**Calculated volume per atom and density for crystals of space group Imm2**

The volume per atom and density shown here for 16 crystals of space group Imm2 come from vdW-DF-cx calculations run in SIESTA 5.4.2. The column for mean atomic mass is derived from the formula alone. These results do not establish that all of the crystals can be made, and some exist only on paper.

| crystal | volume per atom (Å³) | density (g/cm³) | mean atomic mass (u) |
|---|---|---|---|
| MgZnAl2Ga2O8 | 10.205 | 4.78 | 29.4 |
| CuSi2P3 | 18.220 | 3.23 | 35.4 |
| AgSi2P3 | 19.697 | 3.61 | 42.8 |
| Si5Sn | 22.700 | 3.16 | 43.2 |
| BaSrZr2O6 | 14.376 | 5.81 | 50.3 |
| Ge3C | 17.573 | 5.43 | 57.5 |
| AuSi2P3 | 19.477 | 4.92 | 57.7 |
| ZrHf2Ti2N5 | 10.852 | 9.39 | 61.4 |
| SiGe3 | 22.832 | 4.47 | 61.5 |
| ZnSn2SeS2 | 27.329 | 4.52 | 74.3 |
| In5As4P | 28.338 | 5.30 | 90.5 |
| GaIn2Sb3 | 33.512 | 5.49 | 110.8 |
| GeBi2Te2S2 | 29.923 | 6.42 | 115.7 |
| BeHg4Te5 | 31.516 | 7.64 | 144.9 |
| MgHg4Te5 | 34.086 | 7.14 | 146.5 |
| CdHg4Te5 | 34.207 | 7.54 | 155.3 |

As a rule, a higher mean atomic mass goes with a higher density in this table, though not in every case. Against the tendency, ZnSn2SeS2 has a higher mean atomic mass than BaSrZr2O6 (74.3 u against 50.3 u) and still a density that is lower, 4.52 g/cm³ against 5.81 g/cm³. More room per atom explains why ZnSn2SeS2 is less dense than BaSrZr2O6 even with heavier atoms. Its volume per atom is 27.329 Å³, compared with 14.376 Å³ for BaSrZr2O6, and density is mean atomic mass divided by volume per atom. The 5 crystals that contain silicon have a mean density of 3.88 g/cm³, the others one of 6.31 g/cm³.